Crystals of space group I4/mmm that contain oxygen: net spin moment per atom and mean nearest-neighbour distance

None of the numbers in this table were measured. They are the net spin moment per atom and mean nearest-neighbour distance of 16 crystals of space group I4/mmm that contain oxygen, computed with PBEsol in VASP. Unlike the other columns, the mean atomic mass requires no calculation of the crystal. The formula alone fixes it.

| crystal | mean atomic mass (u) | net moment per atom (μB) | mean nearest-neighbour distance (Å) |
|---|---|---|---|
| ZrTiNb2O8 | 38 | 0.04 | 2.13 |
| Ba4TaNbRu2O12 | 61 | 0.10 | 2.15 |
| Sr2RhS2O2 | 53 | 0.15 | 2.33 |
| Ba3Ru2O7 | 61 | 0.19 | 2.19 |
| Sr3Ru2O7 | 48 | 0.29 | 2.11 |
| Ca3Ru2O7 | 36 | 0.31 | 2.05 |
| Pr2NiO4 | 58 | 0.42 | 2.13 |
| Pr2AuO4 | 78 | 0.54 | 2.22 |
| Nd2CuO4 | 59 | 0.81 | 2.15 |
| Ba2Fe2S2OF2 | 56 | 0.84 | 2.40 |
| Ba2Fe2H2Se2O | 62 | 0.87 | 2.43 |
| Gd2Bi4IClO8 | 90 | 0.88 | 2.41 |
| Gd2CuO4 | 63 | 2.00 | 2.12 |
| Gd2BiO2 | 111 | 2.78 | 2.50 |
| Gd2SbO2 | 94 | 2.79 | 2.49 |
| Gd2SO2 | 76 | 2.80 | 2.42 |

The mean atomic mass and the net spin moment per atom are broadly linked, in that crystals with a higher mean atomic mass mostly show a larger net spin moment per atom. One exception is Ba4TaNbRu2O12. Its mean atomic mass of 61 u is higher than the 36 u of Ca3Ru2O7, but its net spin moment per atom, at 0.10 μB, is smaller than that of Ca3Ru2O7, at 0.31 μB. Likewise, when Ba3Ru2O7 is compared with Ba2Fe2S2OF2, the mean atomic mass is higher for Ba3Ru2O7 (61 u, against 56 u for Ba2Fe2S2OF2), but the net spin moment per atom of Ba3Ru2O7 is smaller than that of Ba2Fe2S2OF2, with 0.19 μB against 0.84 μB. Although Ba2Fe2H2Se2O and Gd2CuO4 share almost the same mean atomic mass, 62 u and 63 u, the net spin moment per atom of Ba2Fe2H2Se2O is 0.87 μB and that of Gd2CuO4 is 2.00 μB. No crystal here exceeds Gd2SO2 in net spin moment per atom, which reaches 2.80 μB, and none falls below ZrTiNb2O8, at 0.04 μB. Consider Ca3Ru2O7 0.31 μB, Sr3Ru2O7 0.29 μB, Ba3Ru2O7 0.19 μB. As one element is replaced by the next heavier member of its group, the net spin moment per atom decreases each time.